Crystals that contain germanium: Young's modulus and mean nearest-neighbour distance

This table covers 16 crystals that contain germanium. Its columns give the Young's modulus and mean nearest-neighbour distance. The numbers come from MACE-MPA-0 calculations run in MACE.

| crystal | Young's modulus (GPa) | mean nearest-neighbour distance (Å) |
|---|---|---|
| GaFe6Ge2 (P-62m) | 102.4 | 2.46 |
| Ca2HfGeO6 (Fm-3m) | 173.2 | 2.08 |
| Ge3As4 (P31c) | 38.8 | 2.48 |
| ZrSi2GeO8 (C2) | 36.9 | 1.67 |
| Ba3Al3Si2Ge (R32) | 75.1 | 2.84 |
| LaCo2SiGe (I4mm) | 167.0 | 2.48 |
| Si2Ge2SN4O (Cm) | 187.0 | 1.79 |
| Sc4GeO8 (C2/m) | 137.7 | 1.99 |
| Ir4Si3Ge (R3) | 253.9 | 2.50 |
| NiPtRu2Ge4 (Pm) | 136.8 | 2.45 |
| Ge7Sn5 (Cm) | 59.2 | 2.59 |
| CdGeP2 (I-42d) | 62.4 | 2.42 |
| CoNi2AuGe4 (Pm) | 111.7 | 2.39 |
| Ni2SiGe (P2_1/c) | 166.6 | 2.31 |
| HfWGe2O8 (Cmm2) | 247.5 | 1.95 |
| SrSiGePbO6 (Pmmm) | 252.4 | 2.03 |

The mean nearest-neighbour distance does not rise or fall in any clear way with the Young's modulus. For these crystals, the two seem unrelated. Let us start with the mean nearest-neighbour distance. Ba3Al3Si2Ge has the largest mean nearest-neighbour distance in the table, at 2.84 Å. ZrSi2GeO8 has the smallest, at 1.67 Å.

Not every crystal here has been made. Some exist only on paper, and calculations of this kind cannot tell us which ones can be.